**Minimum direct gaps for a set of crystals of space group I-42m**

This table gives the minimum direct gaps of 13 crystals of space group I-42m, as obtained from G0W0@PBE calculations carried out in VASP. Before these calculations, the structures were relaxed with a different method, PBE. The mean atomic mass is given for reference. It depends only on the formula and was not computed.

```json
[
  {"crystal": "TiSn3O8", "mean atomic mass (u)": 44.33, "minimum direct gap (eV)": 2.83},
  {"crystal": "Zr2HfTiO8", "mean atomic mass (u)": 44.73, "minimum direct gap (eV)": 5.37},
  {"crystal": "SrTiAl2O6", "mean atomic mass (u)": 28.54, "minimum direct gap (eV)": 3.09},
  {"crystal": "NaLaTi2O6", "mean atomic mass (u)": 35.36, "minimum direct gap (eV)": 3.48},
  {"crystal": "Si7Sn", "mean atomic mass (u)": 39.41, "minimum direct gap (eV)": 1.09},
  {"crystal": "GaInTl2Se4", "mean atomic mass (u)": 113.65, "minimum direct gap (eV)": 1.36},
  {"crystal": "Zr3SnO8", "mean atomic mass (u)": 43.36, "minimum direct gap (eV)": 5.09},
  {"crystal": "Al4As3P", "mean atomic mass (u)": 45.46, "minimum direct gap (eV)": 2.13},
  {"crystal": "Ga4As3P", "mean atomic mass (u)": 66.83, "minimum direct gap (eV)": 1.26},
  {"crystal": "Hf3TiO8", "mean atomic mass (u)": 59.28, "minimum direct gap (eV)": 5.49},
  {"crystal": "Zr3GeO8", "mean atomic mass (u)": 39.52, "minimum direct gap (eV)": 5.74},
  {"crystal": "Si7Ge", "mean atomic mass (u)": 33.65, "minimum direct gap (eV)": 1.19},
  {"crystal": "MgZn3O4", "mean atomic mass (u)": 35.56, "minimum direct gap (eV)": 2.68}
]
```

Knowing the minimum direct gap of a crystal in this set tells one little about its mean atomic mass. The mean minimum direct gap is 5.40 eV for the 3 crystals that contain zirconium and 2.46 eV for all other entries.